This table holds calculated values, not measured ones: the density and volume per atom of 10 crystals of space group P3m1, obtained with PBE in the unnamed plane-wave code. The mean atomic mass is given by the formula and does not depend on the calculations.

```
crystal,mean atomic mass (u),density (g/cm³),volume per atom (Å³)
B5P,14.17,2.37,9.93
Si5C3,22.06,3.05,12.01
Al5BP6,27.63,2.36,19.42
Sr4AlO5,45.75,4.48,16.97
Be3TeSe2,52.10,4.09,21.14
MgCd2S3,57.55,3.82,25.03
Cd4S3,77.97,4.91,26.39
Ge5Sn,80.31,5.97,22.35
PtSO,81.05,8.37,16.08
MgCd5Te6,112.66,5.21,35.94
```

On the whole, the volume per atom is larger where the mean atomic mass is higher, though not in every case. Compare PtSO with Be3TeSe2. Although PtSO has the higher mean atomic mass, 81.05 u against 52.10 u, its volume per atom of 16.08 Å³ is smaller than that of Be3TeSe2, 21.14 Å³. I find the largest volume per atom for MgCd5Te6, 35.94 Å³, and the smallest for B5P, 9.93 Å³. Averaged over the 3 crystals that contain cadmium, the volume per atom is 29.12 Å³, compared with 16.84 Å³ for the remaining crystals. As a rule, PBE overestimates volumes slightly and therefore underestimates densities slightly.